## Calculated transverse speed of sound and lattice parameter a of crystals of space group Pm-3m that contain hydrogen

This table reports calculated transverse speed of sound and lattice parameter a for 9 crystals of space group Pm-3m that contain hydrogen. All values come from PBE calculations performed in Quantum ESPRESSO.

```
crystal,transverse speed of sound (km/s),a (Å)
Na3LiH4,4.114,4.68
NaLi3H4,5.608,4.28
Li4H3Cl,4.886,4.52
Na4H3Cl,3.290,5.22
K4H3Br,2.305,6.16
Na4H3I,2.421,5.69
Na4HI3,1.694,6.35
Na4HCl3,2.765,5.59
Li4HCl3,3.503,5.00
```

The transverse speed of sound and the lattice parameter a place the crystals in mutually reversed sequences, with no deviations. The mean lattice parameter a is 4.62 Å for the 4 entries that contain lithium and 5.80 Å for all other entries. The largest lattice parameter a in the table belongs to Na4HI3, with 6.35 Å. At the other end of the range lies NaLi3H4, with 4.28 Å.